Table of calculated minimum optical phonon frequency, transverse speed of sound and maximum zone-centre phonon frequency without LO shift: crystals that contain tin

Calculations with PET-OMAD-S in UPET were carried out for 9 crystals that contain tin. The resulting minimum optical phonon frequency, transverse speed of sound and maximum zone-centre phonon frequency without LO shift are summarized in the table.

```
crystal,structure,min. optical phonon at Γ (cm⁻¹),transverse speed of sound (km/s),"max. phonon at Γ, no LO shift (cm⁻¹)"
Si3SnC4,R3m,112,5.5,881.68
HfGeSnC,P3m1,60,2.2,655.43
Si5Sn3,P-4m2,54,2.8,428.06
Ge3Sn,P-4m2,54,2.3,255.42
AuPdSn,I4/mmm,54,1.5,165.89
NaSnP,P6_3mc,35,2.2,313.04
Ge4Sn2Pb3C,Imm2,22,1.7,399.10
Cd3SnTe4,P4/mmm,19,1.8,127.14
CaSnO3,cubic perovskite,-143,4.0,738.67
```

The highest transverse speed of sound in the table is found for Si3SnC4 (5.5 km/s), and the lowest transverse speed of sound for AuPdSn (1.5 km/s). A broad positive relation between maximum zone-centre phonon frequency without LO shift and transverse speed of sound is seen: the crystals with a higher maximum zone-centre phonon frequency without LO shift mostly show a higher transverse speed of sound. Counter to the trend, Ge4Sn2Pb3C shows a transverse speed of sound of 1.7 km/s, which is lower than the 2.3 km/s found for Ge3Sn, even though Ge4Sn2Pb3C has the higher maximum zone-centre phonon frequency without LO shift (399.10 cm⁻¹ against 255.42 cm⁻¹). Imaginary frequencies are given as negative values in the table. Their presence shows that the structure is unstable in this form.